Computed density and volume per atom for crystals of space group Cmmm that contain indium

For 12 crystals of space group Cmmm that contain indium, I ran PET-OMat-S calculations in UPET and collected the density and volume per atom in the table below. The mean atomic mass is not a calculated result. It follows directly from the chemical formula.

```
crystal,density (g/cm³),volume per atom (Å³),mean atomic mass (u)
GaIn7,6.89,26.3,109.18
GaIn,6.57,23.3,92.27
InAu,11.94,21.7,155.89
Al3In,4.21,19.3,48.94
In3Ni2Au,9.46,19.3,109.80
Zr2InFeCo,7.85,17.4,82.41
ScInN2,6.34,12.3,46.95
ScGaIn2N4,6.92,12.0,50.04
Sc3InN4,5.33,11.9,38.21
ScAlIn2N4,6.33,11.7,44.70
YAl2InN4,5.63,11.6,39.21
AlGa4InN6,6.85,10.2,42.06
```

There is a tendency for the volume per atom to be larger where the mean atomic mass is higher. InAu has a higher mean atomic mass than GaIn7 (155.89 u vs. 109.18 u), yet the volume per atom of InAu is smaller: 21.7 Å³ vs. 26.3 Å³. In3Ni2Au and GaIn are another exception: In3Ni2Au has the higher mean atomic mass (109.80 u against 92.27 u), yet its volume per atom is smaller, at 19.3 Å³ compared with 23.3 Å³ for GaIn. For the 6 crystals that contain nitrogen, the mean volume per atom comes to 11.6 Å³, compared with 21.2 Å³ for all other entries. Compare GaIn7 and In3Ni2Au: almost equal in mean atomic mass (109.18 u vs. 109.80 u), yet the volume per atom differs clearly (26.3 Å³ vs. 19.3 Å³). The volume per atom ranges from 10.2 Å³ for AlGa4InN6 up to 26.3 Å³ for GaIn7.

Calculations of this kind do not show whether all of these crystals can be made, and some of them exist only on paper.